## Results for crystals that contain hafnium: band gaps

For this sheet I ran PBE0@PBE calculations in GPAW on 15 crystals that contain hafnium. The table gives the resulting band gaps. The structures used here had already been relaxed with PBE. The column of mean atomic mass needs no calculation, since the formula determines it.

| crystal | structure | mean atomic mass (u) | band gap (eV) |
|---|---|---|---|
| BaSr2Hf4PbO12 | I4/mmm | 71.3 | 5.63 |
| Ba2SrHf3O9 | P4/mmm | 69.4 | 6.06 |
| HfSiO4 | I-4m2 | 45.1 | 6.55 |
| HfO2 | fluorite | 70.2 | 6.26 |
| HfSO | P2_13 | 75.5 | 4.83 |
| HfSnO4 | Pnc2 | 60.2 | 5.20 |
| HfSnPb2O6 | Fm-3m | 80.8 | 4.68 |
| Hf2SiSnO8 | Pc | 52.6 | 5.35 |
| Sr2HfSnO6 | I4/m | 56.8 | 6.31 |
| HfSnO4 | P2_1/m | 60.2 | 4.98 |
| HfSiO4 | I4_1/a | 45.1 | 7.61 |
| Hf2SiSnO8 | P-1 | 52.6 | 5.32 |
| Hf2SnN4 | Imma | 76.0 | 3.22 |
| HfGeO4 | Pnc2 | 52.5 | 5.49 |
| HfPbO3 | Cmcm | 86.7 | 3.93 |

- The band gap is largest for HfSiO4 (I4_1/a), with 7.61 eV, and smallest for Hf2SnN4, with 3.22 eV.
- The band gap and the mean atomic mass tend to move in opposite directions: where the band gap is larger, the mean atomic mass is mostly lower.
- The tendency does not hold for HfO2 and Hf2SiSnO8 (P-1): although the band gap of HfO2 (6.26 eV) is larger than that of Hf2SiSnO8 (P-1) (5.32 eV), the mean atomic mass of HfO2 (70.2 u) is higher than that of Hf2SiSnO8 (P-1) (52.6 u).